# Values of volume per atom and maximum zone-centre phonon frequency without LO shift in crystals that contain oxygen

Using LAMMPS 22 Jul 2025 and rigid-ion Morse, we obtained the volume per atom and maximum zone-centre phonon frequency without LO shift of 11 crystals that contain oxygen, listed in the table that follows.

| crystal | structure | volume per atom (Å³) | max. phonon at Γ, no LO shift (cm⁻¹) |
|---|---|---|---|
| SrCaO2 | P-6m2 | 15.3 | 579.2 |
| SrCaSn2O6 | Amm2 | 13.2 | 780.8 |
| MnZnO2 | Pmc2_1 | 12.7 | 621.4 |
| MgZn5O6 | P31m | 11.7 | 653.0 |
| ZrO2 | Pca2_1 | 11.4 | 889.8 |
| MgTiO3 | R3m | 11.4 | 788.4 |
| SrTiFe2O6 | R3 | 11.4 | 810.1 |
| Ca2SiO4 | I4/mmm | 11.0 | 844.0 |
| Zr2SiGeO8 | Cmm2 | 10.8 | 1011.6 |
| Mg4SiSnO8 | F-43m | 10.8 | 894.0 |
| SnSiO4 | I4_1md | 10.2 | 994.2 |

The maximum zone-centre phonon frequency without LO shift and the volume per atom largely run against each other here: a higher maximum zone-centre phonon frequency without LO shift usually comes with a smaller volume per atom. SrCaSn2O6 and MnZnO2 run against this pattern. SrCaSn2O6 has the higher maximum zone-centre phonon frequency without LO shift (780.8 cm⁻¹ vs. 621.4 cm⁻¹), and still its volume per atom, 13.2 Å³, is larger than the 12.7 Å³ found for MnZnO2. The volume per atom is largest for SrCaO2 (15.3 Å³) and smallest for SnSiO4 (10.2 Å³). Averaged over the 3 crystals that contain strontium, the volume per atom is 13.3 Å³. For the remaining crystals it is 11.2 Å³.